# Crystals of two elements: Drude plasma energy, volume per atom, formation energy and product of resistivity and mean free path

The table lists the Drude plasma energy, volume per atom, formation energy and product of resistivity and mean free path of 13 crystals of two elements, calculated with PBE in VASP.

| crystal | structure | Drude plasma energy (eV) | volume per atom (Å³) | formation energy (eV/atom) | resistivity × mean free path (×10⁻¹⁶ Ω m²) |
|---|---|---|---|---|---|
| RuO2 | rutile | 3.5 | 10.65 | -1.06 | 12.18 |
| Pt2Si | I4/mmm | 7.0 | 15.79 | -0.72 | 11.28 |
| MoP | WC type | 5.4 | 14.53 | -0.68 | 11.24 |
| YGa2 | P6/mmm | 4.8 | 21.15 | -0.66 | 14.87 |
| ZrOs | CsCl type | 4.9 | 17.67 | -0.57 | 18.19 |
| InSe | rock salt | 6.4 | 26.01 | -0.44 | 10.98 |
| Al2Ni | Immm | 5.9 | 13.52 | -0.40 | 12.61 |
| Al5Co | P4/mmm | 6.6 | 14.84 | -0.20 | 9.34 |
| TiRu3 | Immm | 5.2 | 14.33 | -0.10 | 7.91 |
| Ru5Re | P-62m | 6.0 | 13.93 | -0.05 | 8.00 |
| In3Ag | P-6m2 | 8.1 | 24.57 | 0.03 | 9.53 |
| CoMo | R-3m | 7.3 | 13.33 | 0.26 | 4.72 |
| AuMo2 | P-3m1 | 4.5 | 16.53 | 0.44 | 8.71 |

There is a tendency for the product of resistivity and mean free path to be smaller where the formation energy is higher. One counterexample is ZrOs, whose formation energy of -0.57 eV/atom is higher than that of RuO2 (-1.06 eV/atom), although its product of resistivity and mean free path, 18.19 ×10⁻¹⁶ Ω m², is larger than the 12.18 ×10⁻¹⁶ Ω m² of RuO2. Likewise, the product of resistivity and mean free path of Al2Ni is larger than that of MoP (12.61 ×10⁻¹⁶ Ω m² and 11.24 ×10⁻¹⁶ Ω m²), even though Al2Ni has a higher formation energy (-0.40 eV/atom and -0.68 eV/atom). On average, the product of resistivity and mean free path is 8.22 ×10⁻¹⁶ Ω m² for the 3 crystals that contain molybdenum and 11.49 ×10⁻¹⁶ Ω m² for the rest.

With PBE, calculated volumes tend to be slightly too large, so the densities come out slightly low.